We report calculated band gaps for 11 crystals of space group R3m that contain sulfur. Calculations used LAK in VASP. Geometries were taken from a preceding PBEsol relaxation. The mean atomic masses listed are formula-based values, not calculation results.

```
crystal,mean atomic mass (u),band gap (eV)
CaMgSO,28.1,3.2
Mg2Zn3SeS4,45.2,2.8
ZnS,48.7,3.3
GeS,52.3,0.5
Zn5CdS6,52.6,2.7
MgZn4Se2S3,54.0,2.8
ScAgS2,54.2,1.7
CrAgS2,56.0,1.4
AlAuS2,72.0,0.0
Cd4TeSeS2,90.0,0.6
Pb2TeS,143.5,0.9
```

Among the listed crystals, band gap is largest for ZnS (3.3 eV) and smallest for AlAuS2 (0.0 eV). A higher mean atomic mass is mostly accompanied by a smaller band gap. Compared with GeS, ScAgS2 has a higher mean atomic mass (54.2 u against 52.3 u), while its band gap is larger (1.7 eV against 0.5 eV). The band gap averages 2.9 eV over the 4 entries that contain zinc and 1.2 eV over all other entries.